### Results for crystals that contain cadmium: mean nearest-neighbour distance and band gap

We calculated the mean nearest-neighbour distance and band gap of 14 crystals that contain cadmium with PBEsol in the unnamed plane-wave code. The table reports the results.

| crystal | mean nearest-neighbour distance (Å) | band gap (eV) |
|---|---|---|
| CdAgN (P6_3/mmc) | 2.4193 | 0.0 |
| Cd4TeS3 (R-3m) | 2.7373 | 0.0 |
| Zn2Cd2TeS3 (P3m1) | 2.4382 | 0.0 |
| Cd3Ni3Te4 (Pm) | 2.5753 | 0.0 |
| Cd8Te4Se3S (C2/m) | 2.8328 | 0.0 |
| LaCd2Ru2B (P4/mmm) | 2.4515 | 0.0 |
| CdSnSeS (R3m) | 2.7945 | 0.0 |
| CdSnAsP (Cc) | 2.5535 | 0.0 |
| Mn3Cd2Re3Ge4 (Cmmm) | 2.5513 | 0.0 |
| TiCd2SiO6 (Fm-3m) | 1.9555 | 0.4 |
| Cd3SeS2 (Imm2) | 2.5388 | 0.8 |
| Cd3BrCl3F2 (Fmm2) | 2.3481 | 2.3 |
| Mg6CdO7 (R-3m) | 2.1286 | 2.6 |
| Sr2CdWO6 (Pmmn) | 2.0661 | 2.9 |

At 2.8328 Å, the mean nearest-neighbour distance of Cd8Te4Se3S is the largest in the table. At the other end stands TiCd2SiO6, with 1.9555 Å. Crystals with a larger mean nearest-neighbour distance tend to have a smaller band gap. Cd3SeS2 and CdAgN form an exception. The mean nearest-neighbour distance of Cd3SeS2 (2.5388 Å) is larger than that of CdAgN (2.4193 Å). Even so, the band gap of Cd3SeS2 (0.8 eV) is larger than that of CdAgN (0.0 eV).

Measured band gaps are usually larger than those calculated with PBEsol.